**Crystals that contain phosphorus: density, volume per atom and density of states near the Fermi level**

This table collects calculated density, volume per atom and density of states near the Fermi level for 14 crystals that contain phosphorus, obtained with PBEsol as implemented in CP2K 2026.2.

```
crystal           density (g/cm³)  volume per atom (Å³)  DOS within 0.2 eV of the Fermi level (states/eV per atom)
MoP (WC type)                7.37                14.291                                                      0.378
Zn3P2 (P-3m1)                5.24                16.346                                                      0.205
Ta2ReMoP4 (Pmm2)            10.82                14.726                                                      0.484
TaNbAsP (Imm2)               9.59                16.441                                                      0.158
AlPb2PS6 (Fm-3m)             5.45                20.237                                                      0.646
TaNbMo2P4 (P3m1)             8.16                14.994                                                      0.435
KRh2P2 (I4/mmm)              5.19                19.636                                                      0.264
SrPd2P2 (I4/mmm)             6.93                17.363                                                      0.368
CdGeP2 (R3m)                 4.38                23.398                                                      0.254
ScAlP2 (P4/mmm)              3.18                17.486                                                      0.179
SrRh2P2 (I4/mmm)             6.52                18.107                                                      0.485
Ta2NbPN2 (Pm)               10.82                13.144                                                      0.241
Y4PS3 (Pm-3m)                4.83                20.767                                                      0.339
InBP2 (C2/m)                 4.67                16.672                                                      0.198
```

Split by whether they contain tantalum, the crystals give mean values of density of 9.85 g/cm³ for the 4 that do and 5.38 g/cm³ for those that do not. Crystals with a higher density mostly have a smaller volume per atom.

This does not hold for AlPb2PS6 and InBP2. The density of AlPb2PS6 is higher (5.45 g/cm³ against 4.67 g/cm³), while its volume per atom is larger (20.237 Å³ against 16.672 Å³). The higher density of AlPb2PS6 comes from the mean atomic mass, 66.47 u compared with 46.89 u for InBP2. This outweighs its larger volume per atom. Likewise, the pair of SrPd2P2 and Zn3P2 does not follow the pattern, since SrPd2P2 has the higher density (6.93 g/cm³ against 5.24 g/cm³) while its volume per atom (17.363 Å³) is larger than that of Zn3P2 (16.346 Å³). Density is mean atomic mass over volume per atom. For SrPd2P2 the volume per atom is larger than for Zn3P2, but the mean atomic mass of 72.48 u against 51.62 u more than makes up for it, so SrPd2P2 is denser.